**The net spin moment per atom and work function of films that contain germanium compared**

The net spin moment per atom and work function of 11 films that contain germanium were calculated with PBEsol in Quantum ESPRESSO 7.5, and the results are collected in the following table.

```
crystal,crystal structure,film,net moment per atom (μB),work function (eV)
MgMn2GaGe2(001),–,"13 Å, Ga at the surface",0.740,4.839
VCo6Ge6(10-11),P6/mmm,3.7 Å,0.415,4.632
VGeO4(100),Cmmm,6.3 Å,0.167,6.073
TiVSiGe(100),–,"7 Å, V at the surface",0.266,4.469
MgMn2CdGe2(001),–,"13 Å, Cd at the surface",0.665,4.150
Fe5Ge3Sn2(10-10),–,"7 Å, Sn at the surface",0.897,4.401
MnGe(001),P2_13,7.0 Å,1.082,4.441
MnCoGe(11-20),P6_3/mmc,8.0 Å,1.159,4.773
LaCoAgGe2(100),I-4m2,8.4 Å,0.162,3.624
Co2NiGe(110),Heusler,4.0 Å,0.798,4.769
CrGe(001),P2_13,4.7 Å,0.000,4.540
```

The net spin moment per atom ranges from 0.000 μB for CrGe(001) up to 1.159 μB for MnCoGe(11-20). In this set of crystals, knowing the net spin moment per atom tells us little about the work function. The 4 crystals that contain manganese have a mean net spin moment per atom of 0.911 μB, while the others average 0.386 μB.